The table lists minimum optical phonon frequency, lattice parameter a and Young's modulus for 14 crystals of space group P-43m that contain selenium. All values were calculated with PET-OMAD-S in UPET.

| crystal | min. optical phonon at Γ (cm⁻¹) | a (Å) | Young's modulus (GPa) |
|---|---|---|---|
| Cs4TiSe4 | 20.82 | 7.0655 | 16 |
| NbAu3Se4 | 31.29 | 6.0337 | 46 |
| Cd4Te3Se | 32.16 | 6.3937 | 36 |
| Rb4TiSe4 | 32.24 | 6.8279 | 20 |
| Cd4TeSe3 | 37.23 | 6.1870 | 39 |
| K4TiSe4 | 38.96 | 6.5973 | 23 |
| Zn4Te3Se | 53.37 | 5.9670 | 62 |
| Mg4TeSe3 | 55.11 | 6.0616 | 30 |
| Cu3AsSe4 | 55.53 | 5.5151 | 51 |
| Cu3PSe4 | 57.26 | 5.4307 | 74 |
| Zn4TeSe3 | 60.49 | 5.7484 | 70 |
| Mg3ZnSe4 | 64.99 | 5.8622 | 42 |
| TaCu3Se4 | 72.22 | 5.5936 | 54 |
| NbCu3Se4 | 73.45 | 5.5873 | 55 |

Crystals with a higher minimum optical phonon frequency mostly have a smaller lattice parameter a. The tendency does not hold for every pair. For K4TiSe4, the minimum optical phonon frequency is higher than for NbAu3Se4 (38.96 cm⁻¹ and 31.29 cm⁻¹), but the lattice parameter a is larger (6.5973 Å and 6.0337 Å).

Another exception is Mg3ZnSe4 compared with Cu3AsSe4. Mg3ZnSe4 has the higher minimum optical phonon frequency, at 64.99 cm⁻¹ against 55.53 cm⁻¹. Its lattice parameter a is nonetheless larger, at 5.8622 Å against 5.5151 Å. For NbCu3Se4, the minimum optical phonon frequency is 73.45 cm⁻¹. No other crystal in the table reaches this value. At the other end, Cs4TiSe4 has the lowest minimum optical phonon frequency, 20.82 cm⁻¹.